The table lists 16 crystals of space group P6_3/mmc with their density and volume per atom, calculated with PBE in the unnamed code. The mean atomic mass requires no calculation beyond the formula. PBE usually gives volumes slightly larger than measured, and so densities slightly too low.

| crystal | density (g/cm³) | volume per atom (Å³) | mean atomic mass (u) |
|---|---|---|---|
| Si3Sn2 | 4.9 | 21.8 | 64.33 |
| Ti3Al | 4.2 | 16.7 | 42.65 |
| BeSe2 | 4.8 | 19.3 | 55.65 |
| InHgH3 | 4.3 | 24.3 | 63.69 |
| ZnC3 | 4.3 | 9.7 | 25.35 |
| PdSb3 | 7.5 | 26.1 | 117.93 |
| CdBi2 | 10.0 | 29.4 | 176.79 |
| HfTa | 10.7 | 27.9 | 179.72 |
| CaYI3 | 3.9 | 43.3 | 101.94 |
| AsP2 | 3.6 | 20.8 | 45.62 |
| Na2CO3 | 2.3 | 12.8 | 17.66 |
| CsHf2Os | 8.3 | 34.2 | 170.03 |
| SiC4 | 1.8 | 14.1 | 15.23 |
| BaTl2B | 8.2 | 28.2 | 139.22 |
| RbFe3 | 3.9 | 27.0 | 63.25 |
| Si2C3 | 2.3 | 13.6 | 18.44 |

A tendency is seen for the mean atomic mass to be higher in crystals whose density is higher. BeSe2 and CaYI3 run against this. BeSe2 has the higher density (4.8 g/cm³ against 3.9 g/cm³), but its mean atomic mass, 55.65 u, is lower than the 101.94 u of CaYI3.

The lower density of CaYI3 compared with BeSe2, despite its heavier atoms, follows from the volume per atom, which is 43.3 Å³ for CaYI3 against 19.3 Å³ for BeSe2. Density being mean atomic mass divided by volume per atom, this explains it. HfTa has the highest density (10.7 g/cm³) and SiC4 the lowest density (1.8 g/cm³). Averaged over the 4 crystals that contain carbon, the density is 2.7 g/cm³. Over the remaining crystals it is 6.2 g/cm³.